### A table of crystals that contain manganese with their degree of spin polarisation near the Fermi level and density of states near the Fermi level

Below are the degree of spin polarisation near the Fermi level and density of states near the Fermi level of 8 crystals that contain manganese. We calculated them with MS2, using VASP. One column is different: the mean atomic mass is taken from the formula, not from the calculations.

\begin{tabular}{lrrrr}
\hline
crystal & structure & mean atomic mass (u) & degree of spin polarisation (\%) & DOS within 0.2 eV of the Fermi level (states/eV per atom) \\
\hline
MnPt3 & Cu3Au type & 160.04 & 23.18 & 0.72 \\
YbMnReSb2 & P3m1 & 131.54 & 36.65 & 0.47 \\
MnHg & CsCl type & 127.76 & 42.59 & 0.48 \\
MnGaSe2I & P2/m & 81.90 & 20.64 & 0.06 \\
MnGaSe2Br & P2/m & 72.50 & 11.17 & 0.02 \\
MnGaSe2Cl & P2/m & 63.61 & 8.47 & 0.02 \\
MnZn & CsCl type & 60.16 & 36.16 & 0.37 \\
MnAl & CsCl type & 40.96 & 86.91 & 0.76 \\
\hline
\end{tabular}

The degree of spin polarisation near the Fermi level ranges from 8.47 % for MnGaSe2Cl to 86.91 % for MnAl. Crystals with a higher degree of spin polarisation near the Fermi level tend to have a higher density of states near the Fermi level as well. The rule is not strict. Compare YbMnReSb2 and MnPt3. YbMnReSb2 has the higher degree of spin polarisation near the Fermi level, 36.65 % against 23.18 %. But its density of states near the Fermi level, 0.47 states/eV per atom, is lower than the 0.72 states/eV per atom of MnPt3. The series MnGaSe2Cl 8.47 %, MnGaSe2Br 11.17 %, MnGaSe2I 20.64 % changes one element at a time, down a single group. The degree of spin polarisation near the Fermi level grows steadily along it.